The following table gives calculated values of minimum direct gap and formation energy for 17 crystals of three elements. All values were obtained with PBE in CP2K.

| crystal | minimum direct gap (eV) | formation energy (eV/atom) |
|---|---|---|
| YAlO3 (Imma) | 4.395 | -3.283 |
| Y2Si2O7 (P2_1/m) | 5.333 | -3.254 |
| Sc2Si2O7 (C2/m) | 4.443 | -3.118 |
| TaAlO4 (I4_1/a) | 3.587 | -2.880 |
| La2CrO6 (I-42m) | 2.547 | -2.754 |
| HfPbO3 (Amm2) | 2.754 | -2.613 |
| ScInO3 (R3c) | 2.583 | -2.500 |
| MgV2O6 (C2/m) | 2.645 | -2.425 |
| CsReO4 (I4_1/amd) | 4.437 | -2.003 |
| K4Br3Cl (Pm-3m) | 4.420 | -1.874 |
| BaHgO2 (R-3m) | 2.870 | -1.609 |
| GaBi3O6 (R3) | 2.385 | -1.101 |
| TlSbO3 (R-3) | 2.400 | -1.010 |
| Na3PSe4 (P-42_1c) | 1.054 | -0.770 |
| Hf3Ge3N8 (R3) | 1.241 | -0.686 |
| GaInTe3 (Cc) | 0.992 | -0.420 |
| KS3Br (R3m) | 1.569 | -0.332 |

Within this set, the highest formation energy belongs to KS3Br (-0.332 eV/atom), while the lowest formation energy is found for YAlO3 (-3.283 eV/atom). Crystals with a higher formation energy tend, on the whole, to have a smaller minimum direct gap.

K4Br3Cl departs from this tendency. Its formation energy is higher than that of La2CrO6 (-1.874 eV/atom against -2.754 eV/atom), yet its minimum direct gap is larger (4.420 eV against 2.547 eV). A mean formation energy of -2.379 eV/atom is found for the 12 crystals that contain oxygen, as against -0.816 eV/atom for the rest of the table.